**Table of computed net spin moments per atom for crystals that contain platinum**

We compute the net spin moments per atom of 18 crystals that contain platinum with PBE, using FLEUR, and collect the results in the table below. The crystal structures come from a prior relaxation with PBEsol. Unlike the other columns, the mean atomic mass is not a calculated result. It follows from the formula alone.

<table>
<tr><th>crystal</th><th>net moment per atom (μB)</th><th>mean atomic mass (u)</th></tr>
<tr><td>MnFe7Pt8 (Cmmm)</td><td>1.6</td><td>125.41</td></tr>
<tr><td>MnFeNi2Pt4 (I4/mmm)</td><td>1.2</td><td>126.06</td></tr>
<tr><td>Eu3In4Pt4 (I-43m)</td><td>1.9</td><td>154.13</td></tr>
<tr><td>CoNi2Pt3 (P4/mmm)</td><td>0.7</td><td>126.93</td></tr>
<tr><td>MnNiPt (P3m1)</td><td>1.5</td><td>102.90</td></tr>
<tr><td>CoNi2PtB2 (Fmm2)</td><td>0.2</td><td>65.50</td></tr>
<tr><td>CrPtTe2 (P-3m1)</td><td>0.8</td><td>125.57</td></tr>
<tr><td>Fe7Pd6Pt (P4/mmm)</td><td>1.6</td><td>87.47</td></tr>
<tr><td>DyFePt4 (P-6m2)</td><td>1.3</td><td>166.44</td></tr>
<tr><td>CoPtW6 (P4/mmm)</td><td>0.0</td><td>169.63</td></tr>
<tr><td>MnFePt6 (P4/mmm)</td><td>1.1</td><td>160.16</td></tr>
<tr><td>Mn7Pd6Pt (P4/mmm)</td><td>2.2</td><td>87.01</td></tr>
<tr><td>Co3Ni3Pt2 (P4mm)</td><td>1.0</td><td>92.88</td></tr>
<tr><td>YNi2Pt3 (Cmmm)</td><td>0.0</td><td>131.92</td></tr>
<tr><td>Mn2FePt3 (Pmmm)</td><td>1.9</td><td>125.16</td></tr>
<tr><td>VPt3 (Cu3Au type)</td><td>0.3</td><td>159.05</td></tr>
<tr><td>Fe2PtIr (P4/mmm)</td><td>0.0</td><td>124.75</td></tr>
<tr><td>Fe2Ni9Pt (P4/mmm)</td><td>0.9</td><td>69.58</td></tr>
</table>

The 6 crystals that contain manganese have a mean net spin moment per atom of 1.6 μB, and the remaining ones a mean net spin moment per atom of 0.7 μB. In this set, the mean atomic mass does not follow the net spin moment per atom in any evident way.